# Calculated maximum gap near the Fermi level, maximum atomic spin moment and substitution energy for potassium-doped crystals

VASP was used to calculate maximum gap near the Fermi level, maximum atomic spin moment and substitution energy at the r2SCAN level for 8 potassium-doped crystals, and the table reports the values obtained.

```
crystal   crystal structure                     defect  max. gap near the Fermi level (eV)  max. spin moment of an atom (μB)  substitution energy (eV)
SrO2                   Cmcm  K-doped, cell of 36 atoms                                 2.9                             0.205                     4.058
Sr3AlO4F             I4/mcm  K-doped, cell of 36 atoms                                 4.9                             0.081                     4.109
Ba2CaWO6               I4/m  K-doped, cell of 30 atoms                                 3.3                             0.098                     4.704
SrSc2O4                Cmcm  K-doped, cell of 42 atoms                                 3.1                             0.340                     4.748
SrMoO4               I4_1/a  K-doped, cell of 48 atoms                                 4.1                             0.053                     5.859
SrWO4                I4_1/a  K-doped, cell of 24 atoms                                 4.9                             0.082                     5.916
BaF2               fluorite  K-doped, cell of 24 atoms                                 7.5                             0.093                     7.256
SrTiO3               I4/mcm  K-doped, cell of 40 atoms                                 1.8                             0.367                    14.138
```

The largest maximum atomic spin moment in the table belongs to K-doped SrTiO3 (0.367 μB), the smallest to K-doped SrMoO4 (0.053 μB). Crystals with a larger maximum gap near the Fermi level mostly have a smaller maximum atomic spin moment. Compare K-doped BaF2 (maximum gap near the Fermi level 7.5 eV, maximum atomic spin moment 0.093 μB) with K-doped SrMoO4 (maximum gap near the Fermi level 4.1 eV, maximum atomic spin moment 0.053 μB). Here the crystal with the larger maximum gap near the Fermi level has the larger maximum atomic spin moment.